The density of states near the Fermi level and maximum atomic spin moment given below were computed for 9 point defects in crystals that contain iron at the r2SCAN level, with VASP used for all runs.

| crystal | crystal structure | defect | DOS within 0.4 eV of the Fermi level (states/eV per atom) | max. spin moment of an atom (μB) |
|---|---|---|---|---|
| NbFeF6 | Fm-3m | Nb vacancy, cell of 31 atoms | 0.239 | 4.040 |
| FeCo | CsCl type | Bi-doped, cell of 32 atoms | 0.472 | 3.085 |
| Fe3Ni | Cu3Au type | Fe-on-Ni antisite, cell of 32 atoms | 0.890 | 2.885 |
| Fe2CoGe | F-43m | Ni-doped, cell of 32 atoms | 0.585 | 2.819 |
| Al3Fe5 | Im-3m | Fe-on-Al antisite, cell of 32 atoms | 0.734 | 2.739 |
| Fe6Si | R-3m | far pair of Ru dopants, cell of 28 atoms | 0.618 | 2.704 |
| Fe | bcc | far pair of Zn dopants, cell of 16 atoms | 0.604 | 2.679 |
| GaFe3 | P6_3/mmc | Ni-doped, cell of 24 atoms | 0.599 | 2.674 |
| FeGe2 | I4/mcm | Ni-doped, cell of 24 atoms | 0.423 | 2.033 |

No clear relation between maximum atomic spin moment and density of states near the Fermi level is seen in this table. Of all entries, the Nb vacancy in NbFeF6 has the largest maximum atomic spin moment, at 4.040 μB, while Ni-doped FeGe2 has the smallest maximum atomic spin moment, at 2.033 μB.